## Density, formation energy and lattice parameter a, computed for crystals of space group P-4m2

Calculations with MS2 in VASP gave the density, formation energy and lattice parameter a of 14 crystals of space group P-4m2 shown in the table. Unlike the other columns, mean atomic mass does not come from the calculations but from the formula.

```
crystal  density (g/cm³)  mean atomic mass (u)  formation energy (eV/atom)   a (Å)
AlInP2             3.700                    51                      -0.468  4.0034
InBP2              4.405                    47                       0.023  3.5718
GaInP2             4.499                    62                      -0.293  3.9861
NbAlO4             5.142                    31                      -2.701  3.3981
SiSn3              5.186                    96                       0.136  4.4226
ScNbO4             5.238                    34                      -3.041  3.5201
ZnCdSe2            5.464                    84                      -0.603  4.1297
MgHgSe2            5.763                    96                      -0.760  4.3095
CdPbSe2            5.863                   119                      -0.382  4.5062
HgSnSe2            5.963                   119                      -0.089  4.4735
InBN2              6.431                    38                      -0.003  2.9068
LaNbO4             6.476                    49                      -2.910  3.6428
HgCdSe2            6.746                   118                      -0.372  4.3504
HgPbSe2            6.887                   141                      -0.188  4.5463
```

Crystals with a higher mean atomic mass tend to have a larger lattice parameter a. The tendency does not hold for GaInP2 compared with AlInP2. Although GaInP2 has the higher mean atomic mass (62 u, against 51 u for AlInP2), its lattice parameter a of 3.9861 Å is smaller than the 4.0034 Å of AlInP2. The largest value of lattice parameter a belongs to HgPbSe2 (4.5463 Å), the smallest to InBN2 (2.9068 Å).